# Calculated Poisson's ratio and density of crystals that contain sulfur

We calculated the Poisson's ratio and density of 6 crystals that contain sulfur with PBEsol, using VASP, and collected the results in the table below. Mean atomic masses were taken from the formulas rather than calculated.

| crystal | structure | Poisson's ratio | density (g/cm³) | mean atomic mass (u) |
|---|---|---|---|---|
| MgHg3Se2S2 | R3m | 0.3729 | 6.6 | 106 |
| ZnHgSeS | P3m1 | 0.3485 | 6.6 | 94 |
| GaCuSeS | Cc | 0.3105 | 5.1 | 61 |
| LiNbAg2S4 | P-42m | 0.2823 | 3.5 | 55 |
| Y2ZnS4 | spinel | 0.3209 | 3.8 | 53 |
| Y4MgZnS8 | F-43m | 0.3335 | 3.5 | 50 |

Crystals with a higher density tend to have a higher Poisson's ratio as well. GaCuSeS and Y4MgZnS8 go against this. GaCuSeS has the higher density (5.1 g/cm³ against 3.5 g/cm³), yet its Poisson's ratio is lower (0.3105 against 0.3335). Crystals that contain selenium (3 of them) average 0.3440 in Poisson's ratio, against 0.3122 for the remainder. The Poisson's ratio is highest for MgHg3Se2S2 (0.3729) and lowest for LiNbAg2S4 (0.2823).